# Table of net spin moments per atom for crystals that contain palladium

The net spin moments per atom of 7 crystals that contain palladium were calculated with PBE, using GPAW, and are collected in the table. The geometries used here come from relaxations with LDA. The mean atomic mass is fixed by the formula and is not an output of the calculations.

```
crystal,structure,net moment per atom (μB),mean atomic mass (u)
MnPd,CsCl type,0.0,80.68
MnPd3B2C2,P-6m2,0.2,52.48
MnPdSi,P-62m,1.0,63.15
Mn3Pd3Si2Ge,P-6,1.0,68.10
Mn3Pd3SiGe2,P-62m,1.0,73.05
MnPdGe,P-62m,1.1,78.00
Fe7Pd,Im-3m,2.1,62.17
```

The extremes of net spin moment per atom are Fe7Pd with 2.1 μB and MnPd with 0.0 μB. Across this table, the mean atomic mass gives no clear guide to the net spin moment per atom. A similar mean atomic mass need not mean a similar net spin moment per atom: MnPdSi and Fe7Pd have mean atomic masses of 63.15 u and 62.17 u but net spin moments per atom of 1.0 μB and 2.1 μB.